Here, 8 films that contain phosphorus are listed with their minimum direct gap, electron affinity and ionisation energy. Each value was computed with PBEsol in CP2K. Before these calculations, all structures were relaxed with PBE.

| crystal | crystal structure | film | minimum direct gap (eV) | electron affinity (eV) | ionisation energy (eV) |
|---|---|---|---|---|---|
| InP(110) | zinc blende | 12.6 Å | 1.0 | 4.36 | 5.32 |
| Na3PSe4(100) | P-42_1c | 11.1 Å | 1.4 | 4.00 | 5.41 |
| Ga3SbAsP(010) | Cm | 6.2 Å | 0.7 | 4.76 | 4.95 |
| Al3GaPN3(11-20) | P3m1 | 8.2 Å | 1.0 | 3.63 | 4.61 |
| Al3Ga2As3P2(100) | Imm2 | 8.0 Å | 1.2 | 4.28 | 5.44 |
| In2AsP(110) | I-42d | 17.2 Å | 0.5 | 4.42 | 4.94 |
| InBP2(11-20) | P3m1 | 3.7 Å | 0.9 | 4.56 | 5.42 |
| AlIn4P5(11-20) | R3m | 4.1 Å | 2.0 | 3.86 | 5.77 |

The columns for electron affinity and minimum direct gap show a trend. The minimum direct gap mostly decreases as the electron affinity increases. One exception can be seen when Na3PSe4(100) is compared with Al3GaPN3(11-20). Na3PSe4(100) has the larger electron affinity, 4.00 eV against 3.63 eV. But its minimum direct gap is larger, 1.4 eV against 1.0 eV.